The table below lists the density of states near the Fermi level and work function of 11 films that contain platinum, all calculated at the PBE level with CP2K. The crystal structures had previously been relaxed with LDA.

| crystal | crystal structure | film | DOS within 0.2 eV of the Fermi level (states/eV per atom) | work function (eV) |
|---|---|---|---|---|
| CuPt(110) | P4mm | 7.7 Å | 0.7 | 5.230 |
| PdPt(100) | P4/nmm | 5.5 Å | 2.0 | 5.157 |
| MnPt3(111) | Cu3Au type | 4.4 Å | 1.1 | 5.117 |
| Au2PtIr(11-20) | P-6m2 | 6.9 Å | 1.0 | 5.062 |
| Pt3Se4S2(010) | Cm | 7.4 Å | 0.5 | 5.032 |
| PdPtSi2(010) | Pmc2_1 | 5.9 Å | 0.5 | 4.986 |
| NiPtSi2(010) | Pmc2_1 | 5.7 Å | 0.6 | 4.751 |
| Pt2SiGe(010) | Pmc2_1 | 17.9 Å | 0.4 | 4.556 |
| CuPtSn2(10-10) | P-3m1 | 14.2 Å | 0.4 | 4.382 |
| InPt2As(100) | Pmn2_1 | 3.7 Å | 0.6 | 4.280 |
| LuPtBi(110) | half-Heusler | 6.9 Å | 0.3 | 3.769 |

The extremes of density of states near the Fermi level are found in PdPt(100) (2.0 states/eV per atom) and LuPtBi(110) (0.3 states/eV per atom). A higher density of states near the Fermi level tends to accompany a larger work function in this table. Compare MnPt3(111) with CuPt(110). With 1.1 states/eV per atom against 0.7 states/eV per atom, MnPt3(111) has a higher density of states near the Fermi level, yet its work function of 5.117 eV is smaller than the 5.230 eV of CuPt(110).